Calculated minimum direct gaps for crystals that contain sulfur

For 11 crystals that contain sulfur, we calculated the minimum direct gaps with RPBE, using Elk. The results are collected in the following table. The structures used here come from an earlier relaxation with PBE. The mean atomic mass is taken from the formula of each crystal rather than from the calculations.

```
crystal     structure  minimum direct gap (eV)  mean atomic mass (u)
Li2S     antifluorite                      4.4                  15.3
MgS          wurtzite                      3.6                  28.2
Mg2SeS          P-4m2                      3.0                  39.9
K2S      antifluorite                      2.7                  36.8
Cs2S     antifluorite                      2.7                  99.3
Na2S     antifluorite                      2.7                  26.0
Rb2S     antifluorite                      2.5                  67.7
ZrPbS3           P4mm                      1.9                  78.9
Zn2SeS          P-4m2                      1.6                  60.4
AlInS3       P6_3/mmc                      1.1                  47.6
Pb2SeS           R-3m                      0.5                 131.4
```

The mean atomic mass and the minimum direct gap tend to move in opposite directions: where the mean atomic mass is higher, the minimum direct gap is usually smaller. Cs2S and AlInS3 go against this tendency. With a mean atomic mass of 99.3 u, Cs2S is above AlInS3 (47.6 u), while the minimum direct gap of Cs2S, 2.7 eV, is larger than that of AlInS3, 1.1 eV. Likewise, Mg2SeS does not follow the tendency when set beside Na2S. Its mean atomic mass (39.9 u) is higher than that of Na2S (26.0 u), while its minimum direct gap (3.0 eV) is larger than that of Na2S (2.7 eV). The largest minimum direct gap in the table belongs to Li2S, with 4.4 eV, and the smallest to Pb2SeS, with 0.5 eV.